Listed below are 13 crystals of space group Cm that contain oxygen together with their volume per atom, density and band gap, as obtained from calculations with PBEsol in SIESTA.

\begin{tabular}{lrrr}
\hline
crystal & volume per atom (Å³) & density (g/cm³) & band gap (eV) \\
\hline
MgAlGaO4 & 10.0 & 4.4 & 2.93 \\
Mg2CuGeO4 & 10.3 & 5.0 & 0.00 \\
MgGeO3 & 11.0 & 4.4 & 0.00 \\
Ti3WO8 & 11.3 & 5.6 & 0.00 \\
Sc2AlGaO6 & 11.5 & 4.1 & 3.72 \\
HfTi2WO8 & 12.7 & 6.4 & 0.00 \\
Zr2TiGeO8 & 13.2 & 4.5 & 3.16 \\
Na3Cu5O4 & 13.7 & 4.5 & 0.84 \\
TaNbO5 & 13.9 & 6.1 & 1.84 \\
ZnCdO2 & 13.9 & 6.3 & 0.00 \\
Hf2SnPb3O9 & 14.1 & 9.8 & 2.85 \\
La5YO9 & 15.7 & 6.6 & 3.75 \\
In3Cu5O4 & 15.7 & 6.4 & 0.00 \\
\hline
\end{tabular}

No clear relation between volume per atom and band gap can be seen in this table. Separating out the 3 crystals that contain copper gives a mean band gap of 0.28 eV for this subset and 1.83 eV for the others.